Films that contain nitrogen compared by mean nearest-neighbour distance, surface energy, density of states near the Fermi level and work function

Each row of the table is one of 6 films that contain nitrogen, and the columns give the mean nearest-neighbour distance, surface energy, density of states near the Fermi level and work function. These values were obtained by calculation with LDA in SIESTA.

```
crystal        crystal structure    film  mean nearest-neighbour distance (Å)  surface energy (J/m²)  DOS within 0.2 eV of the Fermi level (states/eV per atom)  work function (eV)
Hf4CN(010)                  Cmmm   7.6 Å                               2.1934                   2.64                                                      0.808               3.004
Ti2NbN3(001)              I4/mmm  12.8 Å                               2.0668                   1.96                                                      0.524               3.329
TaN(10-10)                 P-62m   7.5 Å                               2.0638                   3.35                                                      0.366               4.121
ZnSnN2(11-20)              P-6m2   7.3 Å                               2.0478                   1.25                                                      0.232               4.658
TiN(110)               rock salt  10.4 Å                               2.0343                   3.41                                                      0.440               3.142
Ta2VCN2(010)                Amm2  13.4 Å                               1.9592                   4.13                                                      0.565               4.055
```

Start by finding the ends of the range. Hf4CN(010) has the highest density of states near the Fermi level in the table, 0.808 states/eV per atom, and ZnSnN2(11-20) has the lowest density of states near the Fermi level, 0.232 states/eV per atom. A crystal with a higher density of states near the Fermi level will, more often than not, have a smaller work function. Not every pair follows this rule. Ta2VCN2(010) has a higher density of states near the Fermi level than TiN(110) (0.565 states/eV per atom against 0.440 states/eV per atom), yet its work function is larger: 4.055 eV against 3.142 eV.